**Calculated formation energy, density and lattice parameter a of crystals of space group P4mm that contain germanium**

The table lists the formation energy, density and lattice parameter a of 8 crystals of space group P4mm that contain germanium, which we calculate with PBEsol in the unnamed code. We take the mean atomic mass from the formula, so it does not depend on the calculations.

<table>
<tr><th>crystal</th><th>formation energy (eV/atom)</th><th>density (g/cm³)</th><th>mean atomic mass (u)</th><th>a (Å)</th></tr>
<tr><td>Ni2Pt2SiGe</td><td>-0.562</td><td>12.98</td><td>101.4</td><td>3.574</td></tr>
<tr><td>HfTaV2Ge2</td><td>-0.557</td><td>10.87</td><td>101.1</td><td>3.605</td></tr>
<tr><td>Hf2V2SiGe</td><td>-0.730</td><td>9.80</td><td>93.3</td><td>3.640</td></tr>
<tr><td>WMoSi2Ge2</td><td>-0.309</td><td>9.46</td><td>80.2</td><td>3.249</td></tr>
<tr><td>Ni2Pd2SiGe</td><td>-0.616</td><td>9.28</td><td>71.8</td><td>3.545</td></tr>
<tr><td>PdRu5Si5Ge</td><td>-0.445</td><td>8.54</td><td>68.7</td><td>3.132</td></tr>
<tr><td>Nb2V2SiGe</td><td>-0.590</td><td>7.31</td><td>64.7</td><td>3.544</td></tr>
<tr><td>Zr2V2SiGe</td><td>-0.775</td><td>6.59</td><td>64.2</td><td>3.667</td></tr>
</table>

The largest lattice parameter a belongs to Zr2V2SiGe, with 3.667 Å. At the other end, the lattice parameter a of PdRu5Si5Ge is smallest, with 3.132 Å. In most cases, the crystal with the higher formation energy has the smaller lattice parameter a. The tendency does not hold for HfTaV2Ge2 and Ni2Pd2SiGe. With a formation energy of -0.557 eV/atom, HfTaV2Ge2 exceeds Ni2Pd2SiGe (-0.616 eV/atom) in this respect, but its lattice parameter a of 3.605 Å is larger than that of Ni2Pd2SiGe, which is 3.545 Å. Crystals that contain vanadium, 4 in number, reach a mean lattice parameter a of 3.614 Å, while the others reach 3.375 Å.